## A table of density, band gap and volume per atom for crystals that contain potassium

The values in the table are the density, band gap and volume per atom of 10 crystals that contain potassium, each calculated with r2SCAN in VASP.

```
crystal,density (g/cm³),band gap (eV),volume per atom (Å³)
KScS2 (R-3m),2.67,2.15,23.058
KNaF2 (R-3m),2.74,7.00,15.172
K2LiLuCl6 (R-3m),2.96,5.74,26.564
KI (CsCl type),3.48,4.04,39.550
K2NiAs2 (Cmcm),3.61,0.35,26.388
KAgSnF6 (F-43m),3.80,2.17,18.441
KGeSb (P6_3mc),4.02,0.50,32.152
KNaIn2Te4 (I422),4.96,1.20,33.591
K2Bi4S7 (C2/c),4.96,1.65,29.313
KHgSb (P6_3mc),5.04,0.00,39.664
```

- Where the volume per atom was larger, the density was usually higher too.
- One exception was K2LiLuCl6 compared with KAgSnF6. Its volume per atom was larger, at 26.564 Å³ versus 18.441 Å³, but its density, at 2.96 g/cm³, was lower than the 3.80 g/cm³ of KAgSnF6.
- A similar departure appeared when KI was set beside K2Bi4S7. Although the volume per atom of KI was larger, at 39.550 Å³ to 29.313 Å³, its density was lower, at 3.48 g/cm³ against 4.96 g/cm³.
- The rule behind every density here was simple. Mean atomic mass in u, divided by volume per atom in Å³, then multiplied by 1.6605, gave the density in g/cm³.
- KI and KHgSb matched closely in volume per atom, with 39.550 Å³ and 39.664 Å³, while their densities of 3.48 g/cm³ and 5.04 g/cm³ were clearly apart.